### Crystals of space group P6/mmm that contain nickel compared by elastic constant C33 and lattice parameter a

What follows is a table of 9 crystals of space group P6/mmm that contain nickel, each given with its elastic constant C33 and lattice parameter a. None of these figures was measured: they come from calculations with PBEsol, carried out in the unnamed code.

```
crystal,C33 (GPa),a (Å)
Ni3Sn2Sb,215.1,5.253
InNi3Sn2,246.9,5.251
Ni3AuSn2,245.7,5.199
In2Ni3Sb,209.2,5.157
In2Ni3Sn,222.0,5.149
In2Ni3Ag,222.9,5.139
In2Ni3Au,221.8,5.107
Ni3CuSn2,276.9,5.069
ThNi2,144.7,4.059
```

- Of all the entries, Ni3CuSn2 shows the highest elastic constant C33 and ThNi2 the lowest: 276.9 GPa against 144.7 GPa.
- No consistent connection between elastic constant C33 and lattice parameter a can be read from these values.
- Those 5 crystals that contain tin average 241.3 GPa in elastic constant C33, while the remaining ones average 199.7 GPa.